Computed density and volume per atom for crystals of three elements

The table below collects the density and volume per atom for 8 crystals of three elements, computed with MACE-MPA-0 in MACE. One column doesn't come from the calculations at all. The mean atomic mass follows directly from each formula.

```
crystal  structure  density (g/cm³)  mean atomic mass (u)  volume per atom (Å³)
AgInTe2    P-42_1m             6.69                119.47                  29.7
ZrHf2S6      P-3m1             5.83                 71.17                  20.3
Rb2CO3    P6_3/mcm             3.56                 38.49                  17.9
Ga2AsN          Cm             5.50                 57.09                  17.2
Hf2PC         R-3m            11.05                 99.99                  15.0
MnCo2Pd       P4mm             9.04                 69.81                  12.8
Li7SbO6         R3             3.29                 19.02                   9.6
Ga3AlN4      Pm-3m             6.46                 36.52                   9.4
```

On the whole, volume per atom and mean atomic mass go up together, in the sense that crystals whose volume per atom is larger mostly have a higher mean atomic mass. Not every pair fits. With 17.9 Å³, Rb2CO3 has a larger volume per atom than Hf2PC (15.0 Å³), and still its mean atomic mass of 38.49 u is lower than that of Hf2PC, 99.99 u. If we look down the volume per atom column, AgInTe2 has the largest volume per atom, 29.7 Å³, while Ga3AlN4 has the smallest volume per atom, 9.4 Å³.